**Table of density and net spin moment per atom for crystals of space group P4/mmm**

The following table holds calculated density and net spin moment per atom for 10 crystals of space group P4/mmm. The calculations used PBEsol and were run in GPAW.

```
crystal     density (g/cm³)  net moment per atom (μB)
TiTaCo2               10.72                       0.0
MnCo                   9.16                       0.0
NbFePb2O6              8.83                       0.3
MnCo3                  8.69                       2.0
Mn2AlCo4Ge             8.18                       1.1
Mn3Zn4Fe               7.99                       1.3
CdFeO2                 7.26                       0.8
Ti2MnFe                6.79                       0.1
Ba3Fe2SO5              5.97                       0.7
K2MgNiF6               3.58                       0.2
```

No tendency connects the net spin moment per atom with the density among these crystals.